**Films that contain carbon: band gap and electron affinity**

This table holds calculated band gap and electron affinity for 13 films that contain carbon. The method is HSE06@PBE, the program GPAW. Relaxation of the structures was done separately, with PBEsol.

```
crystal         crystal structure                     film  band gap (eV)  electron affinity (eV)
Ag2CO3(001)                P2_1/m                   14.8 Å          2.183                   5.127
ZnSiCS(11-20)                   –    8 Å, S at the surface          1.627                   3.739
LiHC2O2(010)                  P-1                    4.7 Å          4.289                   2.897
BaP2C(10-10)                 R-3m                    4.5 Å          1.955                   2.727
Nb2SeCO2(100)                P2_1                   10.9 Å          1.569                   5.233
KCSN(010)                    Pbcm                   13.1 Å          5.292                   1.348
Si2PbC3(11-20)               P3m1                    9.9 Å          0.885                   3.641
InB3P4C8(110)                   –  11 Å, In at the surface          0.703                   4.208
SnC(11-20)               wurtzite         10.7 Å, H-capped          2.771                   2.230
CaC2(010)                    C2/c                    8.2 Å          3.397                   2.798
BaCSNCl(010)               P2_1/m                    9.1 Å          5.199                   1.188
Pt2GeCO2(010)                  Pc                   10.8 Å          0.942                   5.622
Al2CS(11-20)                  R3m                    6.9 Å          1.981                   3.439
```

Crystals with a larger electron affinity mostly have a smaller band gap. Exceptions exist. For Ag2CO3(001), the electron affinity is 5.127 eV and the band gap 2.183 eV, for Si2PbC3(11-20) they are 3.641 eV and 0.885 eV, so the electron affinity of Ag2CO3(001) is larger while its band gap is larger.

LiHC2O2(010) and BaP2C(10-10) also run against the tendency, since the electron affinity is larger for LiHC2O2(010) (2.897 eV against 2.727 eV) but the band gap of LiHC2O2(010) (4.289 eV) is larger than that of BaP2C(10-10) (1.955 eV). At 5.292 eV, the band gap of KCSN(010) is the largest in the table. At 0.703 eV, that of InB3P4C8(110) is the smallest. The mean band gap is 3.525 eV among the 4 crystals that contain sulfur and 2.077 eV among the rest.